We look at 12 crystals of space group I-4m2 in this table. The band gap and formation energy were calculated with vdW-DF-cx, using SIESTA.

| crystal | band gap (eV) | formation energy (eV/atom) |
|---|---|---|
| Y2AsPO8 | 3.897 | −2.74 |
| Mg2Cd3O5 | 0.475 | −1.85 |
| TiBN2Cl | 1.269 | −1.17 |
| Y2AsPS8 | 0.000 | −1.00 |
| Sc2SnTe4 | 0.234 | −0.88 |
| Y2AsPSe8 | 0.000 | −0.70 |
| Al3As2P | 1.484 | −0.52 |
| SnBN2Cl | 0.557 | −0.42 |
| Al3SbAs2 | 1.196 | −0.35 |
| Sc2H2C | 0.870 | −0.30 |
| GeBiSbSe4 | 0.000 | −0.21 |
| In2H2C | 0.679 | 0.74 |

There is no clear link between the band gap and the formation energy here. The mean formation energy is −1.48 eV/atom for the 3 crystals that contain yttrium. It is −0.55 eV/atom for all the others.